The refractive index, formation energy and static permittivity of crystals of space group R3

For each of 9 crystals of space group R3, the table gives the refractive index, formation energy and static permittivity as calculated with PBE in VASP.

```
crystal    long-wavelength refractive index  formation energy (eV/atom)  static relative permittivity
LuY2ScO6                                2.1                       −3.57                            18
Li2SnTeO6                               2.1                       −1.57                            15
Li2HfMoO6                               2.4                       −2.52                            38
Al5BN6                                  2.2                       −1.25                             9
Sc2AlInO6                               2.1                       −2.86                            17
NaLiNb2O6                               2.3                       −2.57                            36
KLiNb2O6                                2.2                       −2.57                            39
AlIn3O6                                 2.2                       −1.88                            14
Si5GeSnC5                               3.1                        0.10                            13
```

- The values of formation energy span the interval between LuY2ScO6, with −3.57 eV/atom, and Si5GeSnC5, with 0.10 eV/atom.
- Crystals with a higher formation energy tend to have a lower static permittivity.
- The tendency does not hold for Li2HfMoO6 and Sc2AlInO6. Here the crystal with the higher formation energy, Li2HfMoO6 (−2.52 eV/atom against −2.86 eV/atom), has the higher static permittivity (38 against 17).

These results say nothing about whether each crystal can be synthesised, and some of the structures exist only in theory.